### Mean nearest-neighbour distance, minimum optical phonon frequency and maximum zone-centre phonon frequency without LO shift for crystals of space group Pmm2: calculated values

For 17 crystals of space group Pmm2, we calculated mean nearest-neighbour distance, minimum optical phonon frequency and maximum zone-centre phonon frequency without LO shift with MACE-MPA-0 as implemented in MACE, and the results are collected below.

<table>
<tr><th>crystal</th><th>mean nearest-neighbour distance (Å)</th><th>min. optical phonon at Γ (cm⁻¹)</th><th>max. phonon at Γ, no LO shift (cm⁻¹)</th></tr>
<tr><td>Ti3TaSi3Ge</td><td>2.58</td><td>−62</td><td>368.6</td></tr>
<tr><td>RuPC</td><td>1.86</td><td>−120</td><td>517.3</td></tr>
<tr><td>Sn4TeO7</td><td>2.13</td><td>−29</td><td>639.0</td></tr>
<tr><td>NaAgGeO3</td><td>1.93</td><td>38</td><td>800.9</td></tr>
<tr><td>TiNbW2C4</td><td>2.19</td><td>134</td><td>609.3</td></tr>
<tr><td>SrZr2PbO6</td><td>2.17</td><td>50</td><td>719.0</td></tr>
<tr><td>Ba2LaInCu2O7</td><td>2.17</td><td>56</td><td>502.8</td></tr>
<tr><td>TiSnPbC</td><td>2.36</td><td>38</td><td>485.0</td></tr>
<tr><td>Zn3Pd3As2</td><td>2.64</td><td>−28</td><td>169.6</td></tr>
<tr><td>MnCoNi5Os</td><td>2.52</td><td>122</td><td>241.8</td></tr>
<tr><td>RuWCN</td><td>2.13</td><td>34</td><td>495.5</td></tr>
<tr><td>Na2CdGeO4</td><td>2.13</td><td>−328</td><td>551.4</td></tr>
<tr><td>Ti3V2MoN6</td><td>2.09</td><td>−127</td><td>506.6</td></tr>
<tr><td>Mn2FeCu4Pt</td><td>2.61</td><td>102</td><td>238.4</td></tr>
<tr><td>TaNbC2</td><td>2.27</td><td>85</td><td>504.9</td></tr>
<tr><td>Fe2Ni2PdPt3</td><td>2.64</td><td>89</td><td>232.9</td></tr>
<tr><td>TaCo5CuRu</td><td>2.53</td><td>94</td><td>228.6</td></tr>
</table>

For most of these crystals, a higher maximum zone-centre phonon frequency without LO shift goes along with a smaller mean nearest-neighbour distance. The tendency does not hold for SrZr2PbO6 and Ti3V2MoN6. The maximum zone-centre phonon frequency without LO shift is 719.0 cm⁻¹ for SrZr2PbO6 and 506.6 cm⁻¹ for Ti3V2MoN6, while the mean nearest-neighbour distance is 2.17 Å and 2.09 Å respectively, so the mean nearest-neighbour distance of SrZr2PbO6 is larger.

In the table, a negative frequency marks an imaginary one. An imaginary frequency means the structure is not stable in this form. These calculations say nothing about whether every crystal here can actually be made. Some are known only on paper.